Films that contain niobium compared by surface energy, density of states near the Fermi level, mean nearest-neighbour distance and work function

We calculated the surface energy, density of states near the Fermi level, mean nearest-neighbour distance and work function for 6 films that contain niobium with r2SCAN in the unnamed plane-wave code, and the results are listed below.

| crystal | crystal structure | film | surface energy (J/m²) | DOS within 0.2 eV of the Fermi level (states/eV per atom) | mean nearest-neighbour distance (Å) | work function (eV) |
|---|---|---|---|---|---|---|
| Sc2Nb2AgAu(010) | Cm | 4.5 Å | 1.699 | 0.74 | 2.791 | 3.6 |
| TiNbO4(100) | Cmmm | 6.6 Å | 0.682 | 0.39 | 1.896 | 4.6 |
| Nb7Ru(100) | I4/mmm | 4.6 Å | 2.390 | 1.29 | 2.646 | 4.4 |
| TiNbCN(11-20) | R3m | 4.6 Å | 3.184 | 0.46 | 2.076 | 3.7 |
| HfNb2VC4(11-20) | R3m | 4.7 Å | 3.407 | 0.44 | 2.115 | 3.9 |
| ZrHfNbN3(11-20) | P3m1 | 4.8 Å | 2.714 | 0.46 | 2.145 | 3.5 |

Of all the crystals in the table, Sc2Nb2AgAu(010) has the largest mean nearest-neighbour distance, 2.791 Å, and TiNbO4(100) has the smallest, 1.896 Å. As a general tendency, the density of states near the Fermi level is higher where the mean nearest-neighbour distance is larger. The trend is not followed by Sc2Nb2AgAu(010) and Nb7Ru(100). The mean nearest-neighbour distance of Sc2Nb2AgAu(010) is larger (2.791 Å, against 2.646 Å for Nb7Ru(100)), while the density of states near the Fermi level of Sc2Nb2AgAu(010), at 0.74 states/eV per atom, is lower than the 1.29 states/eV per atom of Nb7Ru(100).